## Table of point defects in crystals that contain zinc with their change in volume per atom, distance to the site's neighbours and maximum gap near the Fermi level

I calculated the change in volume per atom, distance to the site's neighbours and maximum gap near the Fermi level for 8 point defects in crystals that contain zinc with PBEsol, using Quantum ESPRESSO 7.5, and put the results in the table below.

| crystal | crystal structure | defect | change in volume (%) | mean distance to neighbours (Å) | max. gap near the Fermi level (eV) |
|---|---|---|---|---|---|
| MgZnGe2O6 | R3 | In-doped, cell of 40 atoms | 3.06 | 2.0984 | 2.6 |
| Mg4ZnO5 | R-3m | 6.67% F | 2.83 | 2.2708 | 2.8 |
| ZnAl2O4 | spinel | 25% Ga | 1.69 | 1.9700 | 3.4 |
| MgZnO2 | Pmn2_1 | 25% Al, +2% biaxial strain in the (001) plane | 0.79 | 1.8218 | 1.5 |
| ZnO | zinc blende | 3.7% N | −0.04 | 1.9230 | 0.4 |
| Mg3ZnCd2Se6 | Cm | 5.56% P | −0.46 | 2.4964 | 1.2 |
| ZnAlAsSe | R3m | P-doped, cell of 28 atoms | −0.93 | 2.3061 | 1.4 |
| MgZnCdTe3 | P6_3mc | Se-doped, cell of 36 atoms | −1.25 | 2.5976 | 1.0 |

Crystals with a larger change in volume per atom mostly have a larger maximum gap near the Fermi level as well, though not in every case. A case that breaks the pattern is In-doped MgZnGe2O6. Its change in volume per atom is larger than that of ZnAl2O4 with 25% Ga (3.06 % vs. 1.69 %), and still its maximum gap near the Fermi level is smaller, 2.6 eV against 3.4 eV for ZnAl2O4 with 25% Ga. Likewise for ZnO with 3.7% N and P-doped ZnAlAsSe, the change in volume per atom is larger for ZnO with 3.7% N (−0.04 %, compared with −0.93 % for P-doped ZnAlAsSe), and still the maximum gap near the Fermi level of ZnO with 3.7% N is smaller (0.4 eV, compared with 1.4 eV). For the 5 crystals that contain oxygen, the mean maximum gap near the Fermi level is 2.1 eV. For all the others it is 1.2 eV. Of all the crystals listed, ZnAl2O4 with 25% Ga has the largest maximum gap near the Fermi level and ZnO with 3.7% N the smallest maximum gap near the Fermi level: 3.4 eV and 0.4 eV, respectively.